This table holds calculated ionisation energy and band gap for 8 sheets that contain germanium. The method was HSE06, run in VASP 6.6.1. The crystal structures were relaxed beforehand with PBE.

| crystal | ionisation energy (eV) | band gap (eV) |
|---|---|---|
| BaGeO2 | 3.545 | 2.60 |
| SrGeO2 | 3.902 | 2.93 |
| Ge4Se3S | 4.863 | 1.76 |
| GePbO2 | 5.162 | 3.25 |
| GeC | 5.299 | 2.84 |
| Sc2GeTe4 | 5.690 | 1.53 |
| GeP | 6.083 | 2.34 |
| GeBrN | 7.264 | 2.62 |

In band gap, GePbO2 leads the table with 3.25 eV. Sc2GeTe4 comes last with 1.53 eV. Here the band gap does not follow the ionisation energy in any clear pattern. Split the table in two. The 3 crystals that contain oxygen average 2.93 eV in band gap. The others average 2.22 eV.